For 10 crystals of two elements, the formation energy and mean nearest-neighbour distance were computed with CP2K using rev-vdW-DF2. The values are collected in the table below. The mean atomic mass is not a calculated result. It follows directly from the chemical formula.

```
crystal           mean atomic mass (u)  formation energy (eV/atom)  mean nearest-neighbour distance (Å)
Li7Sn2 (Cmmm)                     31.8                      -0.364                                 2.78
Nb2W (I4/mmm)                    123.2                      -0.018                                 2.79
HfS2 (CdI2 type)                  80.9                      -1.775                                 2.54
ScAl (CsCl type)                  36.0                      -0.473                                 2.92
ScPt (CsCl type)                 120.0                      -1.249                                 2.84
ZrH (P4_2/mmc)                    46.1                      -0.447                                 2.04
Ge3Sn (R3m)                       84.1                       0.053                                 2.56
NbAs2 (C2/m)                      80.9                      -0.532                                 2.63
ScN (WC type)                     29.5                      -1.688                                 2.27
SeS3 (Im-3m)                      43.8                       0.235                                 2.66
```

No crystal in the table exceeds SeS3 in formation energy (0.235 eV/atom), and none falls below HfS2 (-1.775 eV/atom). The formation energy gives little indication of the mean nearest-neighbour distance here. A mean formation energy of -1.137 eV/atom holds for the 3 crystals that contain scandium, and one of -0.407 eV/atom for all other entries.